## Films with (100) faces: ionisation energy, band gap and electron affinity

Below are the ionisation energy, band gap and electron affinity of 14 films with (100) faces. They were calculated, not measured. The method was PBEsol, and the program was the unnamed code.

\begin{tabular}{lrrrrr}
\hline
crystal & crystal structure & film & ionisation energy (eV) & band gap (eV) & electron affinity (eV) \\
\hline
Sr2Ca2Bi2O(100) & Imm2 & 4.8 Å & 2.64 & 0.6 & 2.04 \\
Li2VAlO4(100) & Pmmn & 4.0 Å & 2.68 & 0.5 & 2.18 \\
Sr2MgSb2(100) & Cmc2\_1 & 4.7 Å & 3.74 & 0.6 & 3.13 \\
NaMgAs(100) & P4/nmm & 10.9 Å & 4.23 & 0.8 & 3.46 \\
Si3Sn(100) & C2/m & 9.9 Å, H-capped & 4.67 & 0.9 & 3.78 \\
KAgSb2S4(100) & C2 & 13.6 Å & 4.73 & 1.2 & 3.51 \\
Cd2SeS(100) & P4/nmm & 4.0 Å & 5.13 & 0.8 & 4.33 \\
LaTaO4(100) & I-4m2 & 10.0 Å & 5.55 & 2.3 & 3.22 \\
SrBiIO2(100) & Cmcm & 11.7 Å & 6.01 & 1.6 & 4.42 \\
Mg2CdSeS2(100) & Cmc2\_1 & 18.5 Å & 6.20 & 2.4 & 3.75 \\
Sc2O3(100) & C2/m & 22.5 Å & 6.54 & 3.8 & 2.78 \\
ZrO2(100) & Pca2\_1 & 13.1 Å & 7.29 & 3.6 & 3.70 \\
BiVO4(100) & P4/nbm & 5.6 Å & 7.53 & 2.4 & 5.11 \\
SnSiO4(100) & I-4 & 7.9 Å & 8.41 & 3.1 & 5.35 \\
\hline
\end{tabular}

No crystal in the table exceeds the electron affinity of SnSiO4(100), which is 5.35 eV. None falls below that of Sr2Ca2Bi2O(100), which is 2.04 eV. The table shows a tendency. A larger electron affinity usually comes with a higher ionisation energy. Compare Si3Sn(100) with Sc2O3(100). Si3Sn(100) has the larger electron affinity of the two, 3.78 eV against 2.78 eV. Its ionisation energy is still lower, 4.67 eV against 6.54 eV. This pair is an exception.